Calculated mean nearest-neighbour distance and surface energy of films that contain germanium

Below are the mean nearest-neighbour distance and surface energy of 11 films that contain germanium, each obtained from a PBE calculation in GPAW 26.7.0.

| crystal | crystal structure | film | mean nearest-neighbour distance (Å) | surface energy (J/m²) |
|---|---|---|---|---|
| ZnAuGe2(100) | Pmn2_1 | 6.0 Å | 2.5638 | 0.3 |
| CaCo2Ge2(101) | I4/mmm | 7.4 Å | 2.3715 | 1.4 |
| PtGe(010) | Pnma | 3.7 Å | 2.5611 | 0.7 |
| SiGeO4(100) | P2_1 | 4.4 Å | 1.6700 | 0.4 |
| WSiGe(100) | I4mm | 4.9 Å | 2.5262 | 2.1 |
| GeAs(100) | I4mm | 9.3 Å | 2.5192 | 0.5 |
| TiVSi3Ge(100) | C2 | 4.2 Å | 2.5150 | 1.5 |
| Ge2N2O(010) | Cmc2_1 | 8.8 Å | 1.7989 | 1.5 |
| Si6GeC(010) | Cm | 7.4 Å | 2.1173 | 1.2 |
| GeSnO4(100) | Cmmm | 13.1 Å | 1.9295 | 1.0 |
| BaGeF6(11-20) | R-3m | 11.2 Å | 1.9578 | 0.2 |

No clear relation between the mean nearest-neighbour distance and the surface energy is seen in this table.